The table below lists the ionisation energy and surface energy of 10 films that contain oxygen, all calculated with PBEsol in GPAW.

| crystal | crystal structure | film | ionisation energy (eV) | surface energy (J/m²) |
|---|---|---|---|---|
| TiO2(001) | Pbcn | 7.3 Å | 6.671 | 1.34 |
| ZrZnO3(11-20) | R3c | 5.3 Å | 6.636 | 1.30 |
| MgGeO3(001) | C2/m | 12.5 Å | 6.436 | 0.67 |
| In2O3(001) | C2/c | 7.9 Å | 6.388 | 0.88 |
| PbGeO3(001) | C2/m | 6.7 Å | 5.851 | 0.34 |
| AlCoO3(0001) | R-3 | 12.9 Å | 5.805 | 1.65 |
| Bi2Se2O(100) | P4/nmm | 6.1 Å | 4.794 | 0.62 |
| InCuO2(11-20) | P6_3/mmc | 5.0 Å | 4.654 | 0.99 |
| CoAgO2(11-20) | R-3m | 8.5 Å | 4.518 | 1.54 |
| Ba2PbO4(001) | I4/mmm | 13.3 Å | 4.052 | 0.60 |

In this table the surface energy and the ionisation energy do not seem to be related in any clear way. In terms of ionisation energy, Ba2PbO4(001) sits at the low end with 4.052 eV and TiO2(001) at the high end with 6.671 eV.